Calculations with r2SCAN in the unnamed plane-wave code give the refractive index, density and minimum optical phonon frequency of the 20 crystals that contain nitrogen listed below.

```
crystal     structure  long-wavelength refractive index  density (g/cm³)  min. optical phonon at Γ (cm⁻¹)
AlN          wurtzite                               2.0            3.271                           249.33
AlN         NiAs type                               2.2            4.046                           196.07
Ge3N4            P31c                               2.2            5.242                           117.93
Cd2SiGeN4         I-4                               2.4            6.396                           122.61
Th2TeN2        I4/mmm                               2.9            9.277                            60.66
Sc3AlGaN5          Cm                               2.8            4.802                            76.34
ScInN2         Pmn2_1                               2.5            5.202                           100.12
Li4HN          I4_1/a                               2.1            1.238                           172.72
CuBC4N4         P-43m                               1.8            1.897                            82.48
ThCN             C2/m                               2.6            8.420                            92.83
YSc3GaN5          R3m                               3.0            5.201                            84.63
ScAlN2           R-3m                               2.7            4.228                           220.30
HfZnGa2N4       I-42m                               2.4            7.375                           162.04
GaAlN2         Pmc2_1                               2.2            4.756                           147.51
SnPN3            Amm2                               2.1            4.641                           -55.91
YScIn2N4         R-3m                               2.8            6.810                            86.99
Al4CN2O         I-42m                               2.2            3.152                           316.04
AgCSN             R3m                               1.8            3.034                            51.41
ZnGa2GeN4       I-42m                               2.4            6.102                           180.94
Al3Ga2InN6       P3m1                               2.3            5.026                            69.99
```

- Ge3N4 and YSc3GaN5 have nearly the same density, 5.242 g/cm³ and 5.201 g/cm³, but clearly different refractive indices: 2.2 and 3.0.
- As a rule, though not without exceptions, a higher density goes with a higher refractive index in this table.
- Compare Ge3N4 with ScAlN2: a higher density for Ge3N4 (5.242 g/cm³ against 4.228 g/cm³) comes with a lower refractive index (2.2 against 2.7).

Negative entries in the table denote imaginary phonon frequencies. Where they occur, the structure is not stable in the form given. Some of the crystals listed exist only on paper. The calculations do not tell which of them can be made.